Here we compare 7 crystals of four elements by their minimum optical phonon frequency, Young's modulus and bulk modulus. The values are not measured but calculated, with PET-OMat-S in UPET. The mean atomic mass is not a result of the calculations. It follows directly from the chemical formula.

| crystal | structure | min. optical phonon at Γ (cm⁻¹) | Young's modulus (GPa) | mean atomic mass (u) | bulk modulus (GPa) |
|---|---|---|---|---|---|
| Y2ScInN4 | R-3m | 89.8 | 242.0 | 49.2 | 163 |
| Co2PtIrSi4 | Pm | 99.1 | 221.9 | 77.2 | 187 |
| Al4Ga4As3P5 | Cm | 62.7 | 110.4 | 47.9 | 72 |
| Ba2La2CuO6 | I4/mmm | -45.5 | 107.0 | 64.7 | 80 |
| Al4Ni2AgIr | P4/mmm | 78.1 | 103.6 | 65.7 | 153 |
| NaTiIN | R3m | 76.8 | 79.3 | 52.9 | 59 |
| MgPb2SeS2 | P-3m1 | 45.5 | 75.0 | 97.0 | 54 |

Looking down the column for Young's modulus, we find the highest value for Y2ScInN4 (242.0 GPa) and the lowest for MgPb2SeS2 (75.0 GPa). On the whole, the bulk modulus is higher where the Young's modulus is higher, though the tendency is not without exceptions. The tendency has exceptions. One is Al4Ga4As3P5, which has a higher Young's modulus than Al4Ni2AgIr (110.4 GPa against 103.6 GPa) but a bulk modulus of 72 GPa, lower than the 153 GPa of Al4Ni2AgIr.

Where the table gives a negative phonon frequency, the frequency is in fact imaginary. This means the structure cannot be stable as it stands.